Table of band gaps for crystals of three elements

I calculated the band gaps for 10 crystals of three elements with LDA, using SIESTA, and list the results below. I took the structures from an earlier relaxation at the r2SCAN+D3(BJ) level. The mean atomic mass is not a calculated result but follows directly from the formula.

```
crystal   structure  mean atomic mass (u)  band gap (eV)
Mo4Se3S5         Cm                 65.08           0.77
NbWS4            Cm                 67.50           0.00
ReMoS4         C2/m                 68.40           0.00
MoSeS          P3m1                 68.99           0.42
NbW3S8         Pmm2                 75.08           0.00
ZrSn3Se8         Cm                 89.93           0.00
HfTiSe4       P-3m1                 90.37           0.00
HfSeS            Cm                 96.51           0.56
W4Se5S3        P3m1                102.20           0.66
HgPbTe2         R3m                165.75           0.41
```

The 6 crystals that contain selenium have a mean band gap of 0.40 eV, against 0.10 eV for the others. For these crystals, band gap and mean atomic mass appear unrelated.